Calculated maximum atomic spin moment, density of states near the Fermi level and work function for films with (010) faces

What follows are calculated maximum atomic spin moment, density of states near the Fermi level and work function for 9 films with (010) faces. I did the calculations in SIESTA at the AM05 level. All structures had been relaxed with PBEsol first, and I used them as they were.

```json
[
  {"crystal": "Fe3CoNiPd(010)", "crystal structure": "Amm2", "film": "3.6 Å", "max. spin moment of an atom (μB)": 2.99, "DOS within 0.2 eV of the Fermi level (states/eV per atom)": 1.1, "work function (eV)": 4.29},
  {"crystal": "Fe5Ni(010)", "crystal structure": "Cmmm", "film": "7.8 Å", "max. spin moment of an atom (μB)": 2.76, "DOS within 0.2 eV of the Fermi level (states/eV per atom)": 1.1, "work function (eV)": 4.58},
  {"crystal": "FeCo(010)", "crystal structure": "P2_1/m", "film": "11.8 Å", "max. spin moment of an atom (μB)": 2.77, "DOS within 0.2 eV of the Fermi level (states/eV per atom)": 1.0, "work function (eV)": 4.68},
  {"crystal": "Fe2Co(010)", "crystal structure": "Fmmm", "film": "7.9 Å", "max. spin moment of an atom (μB)": 2.71, "DOS within 0.2 eV of the Fermi level (states/eV per atom)": 0.9, "work function (eV)": 4.63},
  {"crystal": "Mn2AsP(010)", "crystal structure": "Pmc2_1", "film": "11.8 Å", "max. spin moment of an atom (μB)": 3.02, "DOS within 0.2 eV of the Fermi level (states/eV per atom)": 0.6, "work function (eV)": 3.37},
  {"crystal": "CoNi2Si3(010)", "crystal structure": "–", "film": "10 Å, Co at the surface", "max. spin moment of an atom (μB)": 0.08, "DOS within 0.2 eV of the Fermi level (states/eV per atom)": 0.4, "work function (eV)": 4.71},
  {"crystal": "TiVO4(010)", "crystal structure": "Cmmm", "film": "9.8 Å", "max. spin moment of an atom (μB)": 1.32, "DOS within 0.2 eV of the Fermi level (states/eV per atom)": 0.4, "work function (eV)": 5.05},
  {"crystal": "Zr2VCN2(010)", "crystal structure": "Imm2", "film": "6.7 Å", "max. spin moment of an atom (μB)": 0.70, "DOS within 0.2 eV of the Fermi level (states/eV per atom)": 0.3, "work function (eV)": 2.77},
  {"crystal": "HfTaCrN3(010)", "crystal structure": "Imm2", "film": "8.7 Å", "max. spin moment of an atom (μB)": 2.40, "DOS within 0.2 eV of the Fermi level (states/eV per atom)": 0.3, "work function (eV)": 2.77}
]
```

Where the density of states near the Fermi level is higher, the maximum atomic spin moment is mostly larger as well. An exception I noticed is Fe5Ni(010): its density of states near the Fermi level of 1.1 states/eV per atom is above the 0.6 states/eV per atom of Mn2AsP(010), but its maximum atomic spin moment, 2.76 μB, is smaller than the 3.02 μB I get for Mn2AsP(010). For the 4 crystals that contain iron I get a mean density of states near the Fermi level of 1.0 states/eV per atom, against 0.4 states/eV per atom for all the others.